# Young's modulus and bulk modulus of crystals that contain cadmium

We calculated the Young's modulus and bulk modulus of 9 crystals that contain cadmium. The method was Stillinger-Weber. The program was LAMMPS. The results are collected in the table below. One column is different from the others. The mean atomic mass comes from the formula, not from the calculations.

| crystal | Young's modulus (GPa) | mean atomic mass (u) | bulk modulus (GPa) |
|---|---|---|---|
| Cd6TeS5 (C2) | 90 | 80.2 | 58 |
| ZnCd4HgS6 (Cm) | 88 | 75.7 | 64 |
| Zn3CdTeSe2S (Cmm2) | 86 | 78.3 | 73 |
| Cd8TeSe4S3 (R3m) | 81 | 89.9 | 55 |
| ZnCd2Se3 (P3m1) | 77 | 87.9 | 58 |
| ZnCdHg2S4 (Pm) | 70 | 88.4 | 67 |
| Cd6Te3Se2S (P31m) | 64 | 103.9 | 48 |
| CdHg3TeS3 (P3m1) | 59 | 117.2 | 58 |
| Zn3CdHg2Te6 (Cm) | 50 | 122.9 | 49 |

There is a tendency in the table. Crystals with a higher Young's modulus generally show a lower mean atomic mass. It holds for most crystals, but not necessarily for all. Not every crystal follows this trend. Compare Cd6TeS5 with ZnCd4HgS6. Cd6TeS5 has the higher Young's modulus of the two, 90 GPa against 88 GPa. Yet its mean atomic mass is higher, 80.2 u against 75.7 u.

Some crystals contain mercury. There are 4 of them. On average, their Young's modulus is 67 GPa. For the others, the average is 80 GPa. Let us start with the Young's modulus. Cd6TeS5 has the highest Young's modulus in the table, at 90 GPa. Zn3CdHg2Te6 has the lowest, at 50 GPa.